We compute the band gap on the k-point mesh and maximum atomic spin moment of 11 crystals of space group Pnma with r2SCAN, using VASP, and collect the results in the table below. All calculations use structures that we first relax with PBE+U. Zero stands for any gap under 0.1 eV.

| crystal | gap on the k-point mesh (eV) | max. spin moment of an atom (μB) |
|---|---|---|
| TlFeCoO4 | 0.0 | 4.08 |
| NaNiNO4 | 1.1 | 1.66 |
| TiMnTlO4 | 1.5 | 3.71 |
| MnPbCO4 | 1.8 | 4.54 |
| MnSeO4 | 1.5 | 4.56 |
| MgCoSnO4 | 0.5 | 2.69 |
| MnTlGeO4 | 0.0 | 4.52 |
| CrPbBO4 | 2.3 | 2.89 |
| SrCoGeO4 | 1.8 | 2.69 |
| CrIn2O3 | 0.0 | 2.90 |
| YCrO3 | 2.4 | 2.79 |

Of all entries, MnSeO4 shows the largest maximum atomic spin moment, at 4.56 μB, while NaNiNO4 shows the smallest maximum atomic spin moment, at 1.66 μB. No systematic connection between maximum atomic spin moment and band gap on the k-point mesh appears in these data. For the 4 entries that contain manganese, the average maximum atomic spin moment comes to 4.33 μB, while the remaining entries average 2.81 μB.